# Computed volume per atom and density of states near the Fermi level of crystals of four elements

We compute the volume per atom and density of states near the Fermi level of 10 crystals of four elements with rev-vdW-DF2, using CP2K 2026.2, and collect the results in the table. Calculations of this kind do not show whether all of these crystals can be made, and some of them exist only on paper.

```
crystal     structure  volume per atom (Å³)  DOS within 0.2 eV of the Fermi level (states/eV per atom)
Hf2TeSeS2        P3m1                24.705                                                        0.3
ZrTi3NbN5        I4mm                10.422                                                        0.4
ZrSiSnS6         P3m1                20.348                                                        0.3
TaSbAs2F2       P-6m2                18.127                                                        0.3
Rb2ScTlCl6     P4/mmm                32.657                                                        0.2
Zr2Ti2NbN5       C2/m                10.868                                                        0.4
V2TeI2O          P4mm                23.215                                                        1.0
NbGe2AsTe5       P3m1                28.030                                                        0.5
MoSnTe3S         P3m1                27.675                                                        0.4
WMoBi2I2        P-6m2                27.179                                                        1.3
```

WMoBi2I2 shows the highest density of states near the Fermi level in the table (1.3 states/eV per atom), while Rb2ScTlCl6 shows the lowest (0.2 states/eV per atom). Sorting by the density of states near the Fermi level leaves the volume per atom without any clear pattern.